We compute the basal-plane Drude plasma energy and c-axis product of resistivity and mean free path of 9 crystals that contain molybdenum with PBE, using GPAW 26.7.0, and collect the results in the table. We derive the mean atomic mass from the formula, not from the calculations.

```
crystal           basal-plane Drude plasma energy (eV)  c-axis product of resistivity and mean free path (×10⁻¹⁶ Ω m²)  mean atomic mass (u)
NbMo (P4/mmm)                                    7.974                                                             5.7                 94.43
MoSi2 (I4/mmm)                                   2.147                                                            45.2                 50.71
IrMo (R-3m)                                      8.632                                                             7.1                144.09
TaMoN (R3m)                                      4.584                                                             9.3                 96.97
NiMo (P4/mmm)                                    7.148                                                             7.6                 77.32
TiMoGe (R3m)                                     4.483                                                            10.2                 72.15
TaMo (P4/nmm)                                    7.430                                                             8.2                138.45
AuMo (CsCl type)                                 6.234                                                             5.1                146.46
MoSi2C3 (P3m1)                                   2.853                                                           114.4                 31.36
```

- Crystals with a larger c-axis product of resistivity and mean free path mostly have a lower mean atomic mass.
- An exception is TaMoN, whose c-axis product of resistivity and mean free path of 9.3 ×10⁻¹⁶ Ω m² is larger than that of NiMo (7.6 ×10⁻¹⁶ Ω m²), while its mean atomic mass, 96.97 u, is higher than that of NiMo, 77.32 u.
- The c-axis product of resistivity and mean free path reaches its maximum for MoSi2C3 (114.4 ×10⁻¹⁶ Ω m²) and its minimum for AuMo (5.1 ×10⁻¹⁶ Ω m²).